The following table holds calculated volume per atom, minimum direct gap and formation energy for 12 crystals of space group P3m1. The calculations used LAK and were run in VASP. The calculations say nothing about whether each of these crystals can be made. Some of them have so far existed only on paper.

```
crystal    volume per atom (Å³)  minimum direct gap (eV)  formation energy (eV/atom)
AlB2PN2                   9.684                     1.97                      -0.672
ScInO3                   12.134                     2.80                      -2.805
AlBAsN                   12.594                     1.02                      -0.630
ScAlN2                   12.639                     3.63                      -1.609
InAlN2                   13.249                     1.62                      -0.751
HfSiC2                   13.318                     1.51                      -0.182
Al5BP6                   19.372                     1.45                      -0.551
GaBSbP                   20.038                     1.34                      -0.105
RbLiSO                   22.821                     0.97                      -1.146
SiGe7                    23.702                     0.49                       0.025
AlIn2AsP2                25.619                     1.34                      -0.502
Zn2TeSe                  26.889                     1.16                      -0.722
```

Crystals with a larger volume per atom tend to have a smaller minimum direct gap, though not without exception. Compare Al5BP6 and AlBAsN: the first has the larger volume per atom, 19.372 Å³ against 12.594 Å³, but its minimum direct gap is larger, 1.45 eV against 1.02 eV.

The tendency also fails for ScAlN2 and AlB2PN2. Of the two, ScAlN2 has the larger volume per atom, at 12.639 Å³ against 9.684 Å³, while its minimum direct gap (3.63 eV) is larger than that of AlB2PN2 (1.97 eV). AlBAsN and ScAlN2 have nearly the same volume per atom, 12.594 Å³ and 12.639 Å³, but clearly different minimum direct gap: 1.02 eV against 3.63 eV.